## Table of minimum direct gaps, crystals of four elements

We calculated minimum direct gaps for 8 crystals of four elements. The runs used PBE in ABINIT. Results are in the table. The crystal structures were relaxed beforehand with r2SCAN. Mean atomic mass comes from the chemical formula, not from the calculations.

```
crystal                minimum direct gap (eV)  mean atomic mass (u)
SrZrAl2O6 (I-42m)                          2.9                 32.88
Mg2Zn2Te3Se (Fmm2)                         1.5                 80.14
LuYAl2O6 (I-42m)                           3.9                 41.38
SrZrAl2O6 (P4/mmm)                         2.4                 32.88
CaHf2PbO6 (Amm2)                           3.4                 70.03
Ba3Ta2PbO9 (P6_3/mmc)                      3.2                 75.01
BaCaHf2O6 (Amm2)                           4.0                 63.04
Mg3Zn3Ga4N8 (C2)                           1.1                 36.67
```

There is no clear trend between the mean atomic mass and the minimum direct gap here. BaCaHf2O6 has the largest minimum direct gap in the table, at 4.0 eV. Mg3Zn3Ga4N8 has the smallest, at 1.1 eV.